Results for crystals of the CdI2 type that contain tellurium: lattice parameter a and Fermi velocity

Calculated values of lattice parameter a and Fermi velocity are given below for 6 crystals of the CdI2 type that contain tellurium. All calculations were performed with PBEsol in the unnamed code.

| crystal | a (Å) | mean Fermi velocity (×10⁵ m/s) |
|---|---|---|
| VTe2 | 3.5563 | 3.2 |
| NbTe2 | 3.6295 | 4.5 |
| TiTe2 | 3.6956 | 4.6 |
| PtTe2 | 4.0461 | 5.8 |
| RhTe2 | 3.9074 | 6.5 |
| AsTe2 | 4.1488 | 9.9 |

The lattice parameter a ranges from 3.5563 Å for VTe2 to 4.1488 Å for AsTe2. Where the lattice parameter a is larger, the Fermi velocity is usually higher too. Not all crystals follow this pattern. For PtTe2, the lattice parameter a is 4.0461 Å and thus larger than the 3.9074 Å of RhTe2, while the Fermi velocity of PtTe2 (5.8 ×10⁵ m/s) is lower than that of RhTe2 (6.5 ×10⁵ m/s).